# Results for lithium-doped crystals that contain oxygen: substitution energy and maximum atomic spin moment

We report the calculated substitution energy and maximum atomic spin moment of 10 lithium-doped crystals that contain oxygen. All values come from r2SCAN runs in VASP.

| crystal | crystal structure | defect | substitution energy (eV) | max. spin moment of an atom (μB) |
|---|---|---|---|---|
| MgScGaO4 | R3m | Li-doped, cell of 28 atoms | 4.17 | 0.2 |
| Mg2ZnO3 | P2/m | Li-doped, cell of 48 atoms | 0.22 | 0.1 |
| GeO2 | rutile | Li-doped, cell of 24 atoms | 6.13 | 0.3 |
| MgSnO3 | R-3 | Li-doped, cell of 40 atoms | 4.34 | 0.1 |
| La2MgMnO6 | R-3 | Li-doped, cell of 40 atoms | 3.44 | 2.7 |
| GeNi2O4 | spinel | Li-doped, cell of 28 atoms | -1.12 | 1.6 |
| BiFeO3 | R3c | Li-doped, cell of 40 atoms | 0.97 | 4.0 |
| MgO2 | Pa-3 | Li-doped, cell of 48 atoms | 3.63 | 0.1 |
| MgCdC2O6 | R-3 | Li-doped, cell of 40 atoms | 3.95 | 0.1 |
| ZnAlGaO4 | Imma | Li-doped, cell of 28 atoms | 1.40 | 0.1 |

The highest substitution energy belongs to Li-doped GeO2 (6.13 eV), the lowest to Li-doped GeNi2O4 (-1.12 eV). No consistent trend connects the substitution energy with the maximum atomic spin moment here.